For 12 oxygen interstitials the calculated density of states near the Fermi level and defect formation energy are given below. The calculations used PBE and were run in SIESTA 5.4.2.

| crystal | crystal structure | defect | DOS within 0.4 eV of the Fermi level (states/eV per atom) | defect formation energy (eV) |
|---|---|---|---|---|
| YB2 | P6/mmm | O interstitial, cell of 25 atoms | 0.29 | -1.9 |
| Na6HgSb | P-6m2 | O interstitial, cell of 25 atoms | 0.32 | -3.8 |
| TaC | I4/mmm | O interstitial, −1.6% biaxial strain in the (001) plane, cell of 33 atoms | 0.29 | 2.6 |
| Au | bcc | O interstitial, cell of 33 atoms | 0.29 | 2.0 |
| Tl | hcp | O interstitial, −1% biaxial strain in the (0001) plane, cell of 37 atoms | 0.46 | -1.0 |
| ZrN | rock salt | O interstitial, cell of 33 atoms | 0.33 | -0.1 |
| Re2PbO6 | R-3m | O interstitial, cell of 28 atoms | 0.30 | -0.9 |
| TiN | rock salt | O interstitial, cell of 33 atoms | 0.43 | 2.3 |
| WN | wurtzite | O interstitial, cell of 37 atoms | 0.55 | -1.2 |
| ZnSnAsP | R3m | O interstitial, cell of 29 atoms | 0.11 | -1.3 |
| NbN | WC type | O interstitial, cell of 37 atoms | 0.11 | 0.6 |
| Al3Cu2 | P-3m1 | O interstitial, cell of 31 atoms | 0.25 | -2.6 |

Sorting by defect formation energy does not bring the densities of states near the Fermi level into any recognisable order. The highest defect formation energy in the table belongs to the O interstitial in TaC (2.6 eV), the lowest to the O interstitial in Na6HgSb (-3.8 eV).

The defect energies are for neutral defects, with atoms exchanged with the pure elements.